Static permittivity and longitudinal speed of sound of crystals that contain fluorine

We calculated the static permittivity and longitudinal speed of sound of 11 crystals that contain fluorine with r2SCAN in the unnamed code. The table gives the values.

```
crystal,structure,static relative permittivity,longitudinal speed of sound (km/s)
ThK2F6,P-62m,8.04,4.00
RbF,rock salt,6.11,3.56
PbF2,fluorite,31.08,3.74
ThRb2F6,P-62m,7.75,3.68
RbCdF3,cubic perovskite,11.89,4.53
Cs2LiGaH4F2,C2/m,8.16,3.23
NaMgF3,Pnma,6.79,6.71
ThCs2F6,P-62m,8.35,3.45
CsF,rock salt,8.38,2.94
BaCa3Cl4F4,I4mm,13.02,4.74
Cs3RbF4,Pm-3m,9.77,3.05
```

In this set, the longitudinal speed of sound was highest for NaMgF3, with 6.71 km/s, and lowest for CsF, with 2.94 km/s. In this table, the longitudinal speed of sound and the static permittivity showed no clear relation.